Table of minimum direct gaps for crystals of space group R-3m that contain fluorine

The 6 crystals of space group R-3m that contain fluorine in the table come with their minimum direct gaps. These are PBE+D3(BJ) results from VASP 6.6.1. The mean atomic mass follows directly from each formula.

| crystal | mean atomic mass (u) | minimum direct gap (eV) |
|---|---|---|
| CdPtF6 | 52.68 | 2.4 |
| Li2TiWF12 | 29.60 | 2.6 |
| BaZnF4 | 46.45 | 4.2 |
| CsNaF2 | 48.47 | 5.6 |
| KNaF2 | 25.02 | 6.1 |
| MgF2 | 20.77 | 6.7 |

MgF2 has the largest minimum direct gap here (6.7 eV). CdPtF6 has the smallest (2.4 eV). In this table, the mean atomic mass tends to drop as the minimum direct gap rises. Compare CsNaF2 (minimum direct gap 5.6 eV, mean atomic mass 48.47 u) with Li2TiWF12 (minimum direct gap 2.6 eV, mean atomic mass 29.60 u). Here the crystal with the larger minimum direct gap has the higher mean atomic mass.